Density of states near the Fermi level and defect formation energy of nitrogen interstitials

The table below lists the density of states near the Fermi level and defect formation energy of 11 nitrogen interstitials, as calculated with PBEsol in VASP.

```
crystal  crystal structure                            defect  DOS within 0.4 eV of the Fermi level (states/eV per atom)  defect formation energy (eV)
Mg                     fcc  N interstitial, cell of 28 atoms                                                      0.463                         -1.37
Al2Cu               I4/mcm  N interstitial, cell of 25 atoms                                                      0.316                         -1.23
La4B2N5               C2/m  N interstitial, cell of 34 atoms                                                      0.139                          0.04
SrPd2          cubic Laves  N interstitial, cell of 25 atoms                                                      0.437                          1.24
Cu                     hcp  N interstitial, cell of 37 atoms                                                      0.282                          1.59
ZnCu2               I4/mmm  N interstitial, cell of 28 atoms                                                      0.276                          1.89
Pt                     fcc  N interstitial, cell of 28 atoms                                                      1.240                          2.36
HfNbCN               P-6m2  N interstitial, cell of 33 atoms                                                      0.210                          2.82
YSc2N3               P-3m1  N interstitial, cell of 25 atoms                                                      0.140                          2.99
WN                P6_3/mmc  N interstitial, cell of 33 atoms                                                      0.337                          5.02
RuO2                  Pa-3  N interstitial, cell of 25 atoms                                                      0.485                          5.20
```

At the upper end of the density of states near the Fermi level values stands the N interstitial in Pt, with 1.240 states/eV per atom. At the lower end stands the N interstitial in La4B2N5, with 0.139 states/eV per atom. For this set of crystals, knowing the defect formation energy gives little indication of the density of states near the Fermi level. Of the crystals listed, 4 contain nitrogen. Their density of states near the Fermi level averages 0.207 states/eV per atom, while the remaining crystals average 0.500 states/eV per atom.

The defect energies are for neutral defects, with atoms exchanged with the pure elements.